Calculated minimum direct gap and ionisation energy for films that contain calcium

The table lists the minimum direct gap and ionisation energy of 9 films that contain calcium, all calculated with PBE0@PBE in GPAW. All structures here are relaxed beforehand with r2SCAN.

<table>
<tr><th>crystal</th><th>crystal structure</th><th>film</th><th>minimum direct gap (eV)</th><th>ionisation energy (eV)</th></tr>
<tr><td>CaGaGeH(11-20)</td><td>P3m1</td><td>8.3 Å</td><td>1.9</td><td>4.6</td></tr>
<tr><td>Ca2PI(11-20)</td><td>R-3m</td><td>17.2 Å</td><td>3.0</td><td>4.7</td></tr>
<tr><td>CaCN2(11-20)</td><td>R-3m</td><td>5.6 Å</td><td>4.5</td><td>5.2</td></tr>
<tr><td>CaCd2P2(11-20)</td><td>P-3m1</td><td>4.3 Å</td><td>2.4</td><td>5.4</td></tr>
<tr><td>CaSe(110)</td><td>rock salt</td><td>8.3 Å</td><td>3.7</td><td>5.5</td></tr>
<tr><td>CaCd2C3N6(010)</td><td>C2/m</td><td>16.0 Å</td><td>4.5</td><td>6.4</td></tr>
<tr><td>CaC2(010)</td><td>C2/c</td><td>4.1 Å</td><td>5.8</td><td>7.2</td></tr>
<tr><td>CsCaBr3(10-10)</td><td>P6_3/mmc</td><td>6.7 Å</td><td>6.6</td><td>7.4</td></tr>
<tr><td>CaSO4(100)</td><td>Cmcm</td><td>10.5 Å</td><td>8.4</td><td>9.1</td></tr>
</table>

Where the minimum direct gap is larger, the ionisation energy tends to be higher too. The tendency fails for CaCN2(11-20) against CaSe(110): the minimum direct gap of CaCN2(11-20) is larger (4.5 eV versus 3.7 eV), and still its ionisation energy is lower (5.2 eV versus 5.5 eV). Of all entries, CaSO4(100) shows the largest minimum direct gap (8.4 eV), while CaGaGeH(11-20) shows the smallest minimum direct gap (1.9 eV).